All values in the table are calculated results: the density of states near the Fermi level, change in volume per atom and distance to the site's neighbours of 16 point defects in crystals that contain copper, obtained with HISS in the unnamed plane-wave code.

```
crystal,crystal structure,defect,DOS within 0.4 eV of the Fermi level (states/eV per atom),change in volume (%),mean distance to neighbours (Å)
Cu3AsSe4,I-42m,"Mo-doped, cell of 32 atoms",0.086,0.3,2.3473
Ca2CuO3,Immm,"In-doped, cell of 30 atoms",0.102,3.4,2.0206
SrCuO2,P4/mmm,12.5% Al,0.122,0.5,1.8195
Sr2Cu3O5,Cmmm,"N-doped, cell of 40 atoms",0.125,-1.6,1.8651
AlCuPt2,P4/mmm,"Zn-doped, cell of 32 atoms",0.173,0.1,2.7076
MgCu2O3,Pmmn,"N-doped, cell of 48 atoms",0.177,0.6,1.9735
Cu3Au,Cu3Au type,"Ni-doped, cell of 32 atoms",0.201,-1.9,2.5819
Nb2Al3Cu,P6_3/mmc,16.7% Pd,0.215,0.6,2.5009
Cu3Sn,P6_3/mmc,"Ni-doped, cell of 24 atoms",0.217,-0.9,2.6929
CuRh2Si,Heusler,"Pd-doped, cell of 32 atoms",0.218,0.4,2.5453
SrCu2O3,Cmmm,8.33% F,0.223,1.6,2.1244
CuSn,NiAs type,"Pt-doped, cell of 32 atoms",0.251,0.4,2.6828
Al2Cu,I4/mcm,3.12% Ni,0.272,-1.1,2.8654
TiAlCu2,Heusler,"Ni-doped, cell of 32 atoms",0.285,-0.6,2.5518
CuPd2Sn,P4/mmm,25% Pb,0.304,1.4,2.8364
Ti2Cu,I4/mmm,11.1% Ni,0.345,-0.7,2.7549
```

Ti2Cu with 11.1% Ni comes out with the highest density of states near the Fermi level in the table, 0.345 states/eV per atom, while Mo-doped Cu3AsSe4 has the lowest, 0.086 states/eV per atom. Crystals with a higher density of states near the Fermi level mostly also have a larger distance to the site's neighbours. SrCu2O3 with 8.33% F and Zn-doped AlCuPt2 depart from this pattern. The density of states near the Fermi level is higher for SrCu2O3 with 8.33% F (0.223 states/eV per atom) than for Zn-doped AlCuPt2 (0.173 states/eV per atom), yet the distance to the site's neighbours of SrCu2O3 with 8.33% F, at 2.1244 Å, is smaller than the 2.7076 Å found for Zn-doped AlCuPt2. N-doped Sr2Cu3O5 compared with Mo-doped Cu3AsSe4 does not follow the tendency either. With 0.125 states/eV per atom against 0.086 states/eV per atom, N-doped Sr2Cu3O5 has the higher density of states near the Fermi level, yet N-doped Sr2Cu3O5 has a distance to the site's neighbours of 1.8651 Å, which is smaller than the 2.3473 Å we got for Mo-doped Cu3AsSe4. For the 5 crystals in the table that contain oxygen, the mean density of states near the Fermi level comes to 0.150 states/eV per atom. For all the others it is 0.233 states/eV per atom.